The table below lists the effective electron mass and volume per atom I have calculated so far for 10 crystals that contain zinc, using WC in GPAW 26.7.0.

| crystal | structure | electron mass (mₑ) | volume per atom (Å³) |
|---|---|---|---|
| ZnBeS2 | P3m1 | 0.459 | 16.71 |
| ZnCd2F6 | P-3m1 | 0.376 | 12.09 |
| ZnSiP2 | I-42d | 0.341 | 18.75 |
| CdZnS2 | P6_3mc | 0.139 | 21.82 |
| Zn3SeS2 | I-4m2 | 0.139 | 20.18 |
| Zn4TeSe2S | Pm | 0.112 | 22.79 |
| Zn3CdSe2S2 | P3m1 | 0.107 | 22.03 |
| Zn3CdSe3S | R3m | 0.096 | 22.84 |
| MgZnCdTe3 | P3m1 | 0.093 | 31.64 |
| Zn2TeSe | Pmc2_1 | 0.091 | 24.94 |

I find the largest volume per atom for MgZnCdTe3, at 31.64 Å³, and the smallest volume per atom for ZnCd2F6, at 12.09 Å³. As far as I can see, the volume per atom tends to run against the effective electron mass: where the effective electron mass is larger, the volume per atom is usually smaller. The trend does not hold for ZnBeS2 and ZnCd2F6. Although the effective electron mass of ZnBeS2 is larger (0.459 mₑ compared with 0.376 mₑ), its volume per atom of 16.71 Å³ is larger than the 12.09 Å³ of ZnCd2F6. The mean volume per atom differs between the two groups, at 26.46 Å³ for the 3 crystals that contain tellurium and 19.20 Å³ for all others.